# Crystals of three elements: elastic constant C13 and mean nearest-neighbour distance

The table lists the elastic constant C13 and mean nearest-neighbour distance of 9 crystals of three elements, all calculated with PET-OMat-S in UPET.

```
crystal	C13 (GPa)	mean nearest-neighbour distance (Å)
Mn2TeSe (P3m1)	26.3	2.607
Si14GeC (P-4m2)	60.0	2.228
CrAuS2 (P-3m1)	71.3	2.524
Co5NiAg6 (P3m1)	76.0	2.613
CoSnN2 (P3m1)	78.8	2.014
Ti2SiGe (P-6m2)	106.2	2.599
Al2Cu3Ru3 (R-3m)	123.8	2.496
NiPtSi4 (R-3m)	130.8	2.385
Pt4SiGe (P-6m2)	146.8	2.545
```

We see no clear link between the mean nearest-neighbour distance and the elastic constant C13 here. The mean nearest-neighbour distance hardly separates CrAuS2 (2.524 Å) from Pt4SiGe (2.545 Å), but the elastic constant C13 does, with 71.3 GPa against 146.8 GPa.